## Calculated band gaps for crystals of space group I-4m2 that contain oxygen

The table below lists the band gaps of 14 crystals of space group I-4m2 that contain oxygen, calculated with PBEsol in GPAW 26.7.0. Keep in mind that the mean atomic mass comes straight from the formula, not from the calculations.

```json
[
  {"crystal": "MnTeO", "mean atomic mass (u)": 66, "band gap (eV)": 0.000},
  {"crystal": "YV2BiO8", "mean atomic mass (u)": 44, "band gap (eV)": 2.606},
  {"crystal": "ZrSO", "mean atomic mass (u)": 46, "band gap (eV)": 0.220},
  {"crystal": "ZrHfSiGeO8", "mean atomic mass (u)": 42, "band gap (eV)": 4.686},
  {"crystal": "NbFeO4", "mean atomic mass (u)": 35, "band gap (eV)": 0.567},
  {"crystal": "MnCoCu2O4", "mean atomic mass (u)": 38, "band gap (eV)": 0.000},
  {"crystal": "NbVO4", "mean atomic mass (u)": 35, "band gap (eV)": 0.000},
  {"crystal": "TiNbO4", "mean atomic mass (u)": 34, "band gap (eV)": 0.000},
  {"crystal": "Hf2GeSnO8", "mean atomic mass (u)": 56, "band gap (eV)": 3.184},
  {"crystal": "ZrTi2NbO8", "mean atomic mass (u)": 34, "band gap (eV)": 0.000},
  {"crystal": "HfVO4", "mean atomic mass (u)": 49, "band gap (eV)": 0.000},
  {"crystal": "InSi2SbO8", "mean atomic mass (u)": 35, "band gap (eV)": 1.239},
  {"crystal": "NbGaO4", "mean atomic mass (u)": 38, "band gap (eV)": 1.651},
  {"crystal": "ZrTi2GeO8", "mean atomic mass (u)": 32, "band gap (eV)": 1.790}
]
```

On average, the band gap comes to 3.220 eV for the 3 crystals that contain germanium and to 0.571 eV for the remaining ones. In this table, the band gap and the mean atomic mass show no clear relation. Calculations of this type leave open whether every one of these crystals can be made, and some have only ever existed on paper.